In the table that follows, each of 17 sulfur-doped crystals is listed with its density of states near the Fermi level, distance to the site's neighbours and change in volume per atom, as calculated in the unnamed code with HSE06.

| crystal | crystal structure | defect | DOS within 0.4 eV of the Fermi level (states/eV per atom) | mean distance to neighbours (Å) | change in volume (%) |
|---|---|---|---|---|---|
| HfB2 | P6/mmm | S-doped, cell of 54 atoms | 0.15 | 1.98 | 1.109 |
| Ca2CuO3 | Immm | S-doped, cell of 30 atoms | 0.10 | 2.19 | 6.890 |
| MoN | WC type | S-doped, cell of 36 atoms | 0.41 | 2.31 | 2.708 |
| BaRuO3 | R-3m | S-doped, cell of 30 atoms | 0.18 | 2.31 | 4.418 |
| La2BiO2 | I4/mmm | S-doped, cell of 25 atoms | 0.15 | 2.64 | 3.754 |
| NbO | Pm-3m | S-doped, cell of 24 atoms | 0.27 | 2.30 | 4.044 |
| In8As5N3 | I-4m2 | S-doped, cell of 32 atoms | 0.08 | 2.59 | -0.533 |
| TaC | rock salt | S-doped, cell of 54 atoms | 0.27 | 2.44 | 1.664 |
| NbC | rock salt | S-doped, cell of 54 atoms | 0.30 | 2.44 | 1.694 |
| Cu3AsSe4 | I-42m | S-doped, cell of 32 atoms | 0.04 | 2.29 | -0.981 |
| TiSe | NiAs type | S-doped, cell of 36 atoms | 0.41 | 2.47 | -0.611 |
| IrO2 | P4_2/mnm | S-doped, cell of 24 atoms | 0.35 | 2.10 | 3.794 |
| BaCu4As2 | R-3m | S-doped, cell of 28 atoms | 0.15 | 2.69 | -0.663 |
| In2Ni3Se2 | R-3m | S-doped, cell of 28 atoms | 0.30 | 2.13 | -0.783 |
| MnB2 | P6/mmm | S-doped, cell of 24 atoms | 0.20 | 1.91 | 12.308 |
| Ti2O | CdI2 type | S-doped, cell of 27 atoms | 0.27 | 2.26 | 3.745 |
| La3GaO | Pm-3m | S-doped, cell of 35 atoms | 0.51 | 2.68 | 3.727 |

Sorting the crystals by density of states near the Fermi level leaves the distance to the site's neighbours scattered, so within this table the two are not clearly related.